We calculated the formation energy and volume per atom of 21 crystals of space group C2/m that contain germanium with SevenNet-l3i5, using SevenNet 0.13.0, and list them in the following table.

| crystal | formation energy (eV/atom) | volume per atom (Å³) |
|---|---|---|
| Sc2Ge3Te3Se3 | -0.686 | 25.612 |
| Ge8Te3Se2S3 | -0.139 | 23.565 |
| Ga4GeS8 | -0.468 | 23.523 |
| SiGe | -0.004 | 21.957 |
| Si4Ge | 0.005 | 21.037 |
| SrZrCo4Ge4 | -0.458 | 15.914 |
| NbWGe4 | -0.073 | 15.890 |
| RuGe | -0.215 | 15.845 |
| WMo2Si2Ge4 | -0.190 | 14.877 |
| W3MoSi6Ge2 | -0.290 | 14.139 |
| In2Ge2O7 | -1.632 | 13.489 |
| Ca2Ge3O8 | -2.164 | 12.113 |
| Zr2SiGeO8 | -2.582 | 11.067 |
| SiGeSn2O8 | -1.791 | 10.665 |
| HfGe3O8 | -2.037 | 10.460 |
| Mg2GeSnO6 | -1.951 | 10.420 |
| Al4GeO8 | -2.703 | 10.209 |
| ZrHfSi2Ge4O16 | -2.232 | 10.035 |
| Mg2TiGeO6 | -2.414 | 9.739 |
| SiGe3O8 | -1.845 | 9.249 |
| Mg2SiGeO6 | -2.260 | 8.892 |

A larger volume per atom mostly goes with a higher formation energy, though not in every case. Zr2SiGeO8 runs against this trend: its volume per atom is larger than that of SiGe3O8 (11.067 Å³ against 9.249 Å³), yet its formation energy is lower (-2.582 eV/atom against -1.845 eV/atom).

Grouping the crystals by whether they contain oxygen gives a mean volume per atom of 10.576 Å³ for the 11 that do and 19.236 Å³ for the others. Values of volume per atom range from 8.892 Å³ for Mg2SiGeO6 to 25.612 Å³ for Sc2Ge3Te3Se3.